Degree of spin polarisation near the Fermi level, Fermi velocity and maximum atomic spin moment for crystals that contain ruthenium

Listed are 9 crystals that contain ruthenium with their degree of spin polarisation near the Fermi level, Fermi velocity and maximum atomic spin moment, all computed at the PBE level in FLEUR. Structures had been relaxed with PBEsol before these calculations.

| crystal | structure | degree of spin polarisation (%) | mean Fermi velocity (×10⁵ m/s) | max. spin moment of an atom (μB) |
|---|---|---|---|---|
| CoNi2Ru | R-3m | 33 | 2.90 | 1.73 |
| Co2NiRu | P3m1 | 29 | 2.83 | 1.71 |
| Co3Ru | R-3m | 35 | 3.03 | 1.69 |
| CoPtIrRu | P4mm | 28 | 3.65 | 1.44 |
| CoCuRu | P3m1 | 23 | 2.89 | 1.38 |
| Co2RhRu | R-3m | 16 | 3.52 | 1.30 |
| CoIrRu | I4mm | 1 | 4.04 | 0.95 |
| TaRuGe2 | Heusler | 3 | 3.06 | 0.58 |
| AgRu | WC type | 2 | 3.35 | 0.46 |

CoNi2Ru has the largest maximum atomic spin moment in the table (1.73 μB), AgRu the smallest maximum atomic spin moment (0.46 μB). The maximum atomic spin moment mostly follows the degree of spin polarisation near the Fermi level, being larger in crystals whose degree of spin polarisation near the Fermi level is higher. Co3Ru is an exception: its degree of spin polarisation near the Fermi level is higher than that of CoNi2Ru (35 % against 33 %), yet its maximum atomic spin moment is smaller (1.69 μB against 1.73 μB).